## Single layers that contain sulfur, energy above the bulk and mean nearest-neighbour distance

The numbers in this table are calculated, not measured: energy above the bulk and mean nearest-neighbour distance for 8 single layers that contain sulfur, from PBE+D3(BJ) runs in VASP 6.6.1.

```
crystal     energy above the bulk (J/m²)  mean nearest-neighbour distance (Å)
GaS                                0.297                               2.3458
Sn4Se3S5                           0.330                               2.6157
HgSbS3                             0.341                               2.3872
Bi4Se3S3                           0.371                               2.8116
Fe3Se2S                            0.505                               2.2526
TaMoTe2S2                          0.572                               2.5295
TiMo3Se2S6                         0.595                               2.4206
Mo2TeSeS2                          0.627                               2.4803
```

The energy above the bulk runs from 0.297 J/m² for GaS up to 0.627 J/m² for Mo2TeSeS2. Knowing the energy above the bulk here doesn't tell you much about the mean nearest-neighbour distance.